**Density of states near the Fermi level and maximum atomic spin moment of films that contain ruthenium**

This table collects density of states near the Fermi level and maximum atomic spin moment for 14 films that contain ruthenium, each calculated with PBEsol in FLEUR MaX-R8.1.

| crystal | crystal structure | film | DOS within 0.2 eV of the Fermi level (states/eV per atom) | max. spin moment of an atom (μB) |
|---|---|---|---|---|
| FeCo2Ru(001) | – | 8 Å, Ru at the surface | 1.08 | 2.72 |
| FeNi2Ru(001) | – | 9 Å, Ru at the surface | 1.30 | 2.63 |
| Fe3Ni5Ru2(110) | – | 9 Å, Ru at the surface | 1.40 | 2.62 |
| FeRu4(10-10) | – | 12 Å, Fe at the surface | 1.12 | 2.53 |
| FeRu(0001) | – | 8 Å, Fe at the surface | 1.35 | 2.52 |
| FeCoRu(010) | – | 8 Å, Ru at the surface | 1.30 | 2.35 |
| CoNi2Cu2Ru(100) | – | 12 Å, Ru at the surface | 1.01 | 1.71 |
| Co2Ru(0001) | – | 12 Å, Ru at the surface | 1.15 | 1.67 |
| CoRu(0001) | – | 8 Å, Co at the surface | 1.35 | 1.63 |
| Ni3Cu2Ru(11-20) | – | 7 Å, Ru at the surface | 1.27 | 1.55 |
| CoNiRu2(110) | Pmmm | 8.4 Å | 1.38 | 1.13 |
| Al2CoRu(110) | Heusler | 4.1 Å | 1.30 | 1.03 |
| Ni3Ru2(001) | – | 9 Å, Ru at the surface | 1.59 | 0.48 |
| Ir2Ru3O10(001) | – | 8 Å, Ir at the surface | 0.87 | 0.00 |

Of all entries, FeCo2Ru(001) has the largest maximum atomic spin moment (2.72 μB) and Ir2Ru3O10(001) the smallest (0.00 μB). Sorting the table by density of states near the Fermi level leaves the maximum atomic spin moment without any clear pattern. A mean maximum atomic spin moment of 2.56 μB holds for the 6 crystals that contain iron, against 1.15 μB for the rest. Fe3Ni5Ru2(110) and CoNiRu2(110) have nearly the same density of states near the Fermi level, 1.40 states/eV per atom and 1.38 states/eV per atom, but clearly different maximum atomic spin moments, 2.62 μB and 1.13 μB.